### Mean nearest-neighbour distance, ionisation energy and electron affinity of films that contain silicon

The table below lists mean nearest-neighbour distance, ionisation energy and electron affinity for 18 films that contain silicon. These are calculated values, obtained with r2SCAN using VASP.

| crystal | crystal structure | film | mean nearest-neighbour distance (Å) | ionisation energy (eV) | electron affinity (eV) |
|---|---|---|---|---|---|
| SiO2(0001) | P3_221 | 10.9 Å | 1.5889 | 8.69 | 4.240 |
| Al2Si2O7(001) | C2/c | 8.8 Å | 1.6328 | 6.98 | 1.529 |
| SiGeO4(001) | P2_1 | 14.1 Å | 1.6404 | 8.38 | 4.889 |
| SiGeN2O(010) | Cc | 11.3 Å | 1.6815 | 6.83 | 3.904 |
| Li2SiO3(110) | Cmc2_1 | 14.0 Å | 1.7028 | 6.02 | 1.049 |
| ZrSiO4(110) | I4_1/amd | 7.0 Å | 1.7193 | 8.10 | 3.475 |
| SiC(100) | C2/m | 10.0 Å | 1.7241 | 4.35 | 3.377 |
| ThSiO4(110) | I4_1/amd | 5.0 Å | 1.7547 | 7.09 | 2.709 |
| ZnSiN2(100) | Pna2_1 | 10.5 Å | 1.7603 | 5.65 | 3.222 |
| ZrSiGe2O8(010) | Cmmm | 9.6 Å | 1.8224 | 7.16 | 4.725 |
| TiSi3C4(11-20) | P3m1 | 7.8 Å | 1.8488 | 4.79 | 3.793 |
| Si2GeC(110) | I-42d | 3.5 Å | 1.9200 | 5.14 | 4.254 |
| SiGe2C(11-20) | P3m1 | 3.5 Å | 1.9704 | 4.58 | 4.402 |
| Si3Ge2C(11-20) | P3m1 | 7.3 Å | 2.1254 | 4.84 | 4.813 |
| ZnSiAsP(010) | Cc | 7.7 Å | 2.2937 | 5.54 | 4.595 |
| CdAg2SiTe4(100) | I-42m | 12.5 Å | 2.6081 | 5.64 | 4.634 |
| Mg2Si(110) | antifluorite | 9.0 Å | 2.6895 | 3.98 | 3.223 |
| Ca2Si(111) | antifluorite | 8.3 Å | 3.0958 | 2.89 | 1.834 |

For these crystals, knowing the mean nearest-neighbour distance does not help much in guessing the electron affinity.